Below, 12 films with (111) faces are compared by their mean nearest-neighbour distance and surface energy. Every entry is a calculated result, obtained with CHGNet 0.3.0 in the chgnet package.

| crystal | crystal structure | film | mean nearest-neighbour distance (Å) | surface energy (J/m²) |
|---|---|---|---|---|
| K2S(111) | antifluorite | 12.9 Å | 3.243 | 0.1 |
| YSn3(111) | Cu3Au type | 5.4 Å | 3.187 | 0.3 |
| Cs2PtI6(111) | Fm-3m | 19.5 Å | 3.024 | 0.0 |
| MgAg3(111) | Cu3Au type | 7.2 Å | 2.913 | 0.4 |
| Au(111) | fcc | 7.2 Å | 2.883 | 0.4 |
| Ti(111) | fcc | 4.7 Å | 2.774 | 0.6 |
| FePd3(111) | Cu3Au type | 6.6 Å | 2.668 | 0.9 |
| VPt3(111) | Cu3Au type | 4.5 Å | 2.567 | 0.9 |
| Ni3Sn(111) | Cu3Au type | 4.2 Å | 2.473 | 1.1 |
| FeNi3(111) | Cu3Au type | 8.1 Å | 2.465 | 1.3 |
| Ni(111) | fcc | 10.0 Å | 2.464 | 1.7 |
| Cu2O(111) | Pn-3m | 9.9 Å | 1.841 | 0.5 |

The mean nearest-neighbour distance ranges from 1.841 Å for Cu2O(111) to 3.243 Å for K2S(111). Crystals with a higher surface energy tend to have a smaller mean nearest-neighbour distance. Ni3Sn(111) and Cu2O(111) run against this tendency. Ni3Sn(111) has the higher surface energy (1.1 J/m² against 0.5 J/m²), yet its mean nearest-neighbour distance is larger (2.473 Å against 1.841 Å).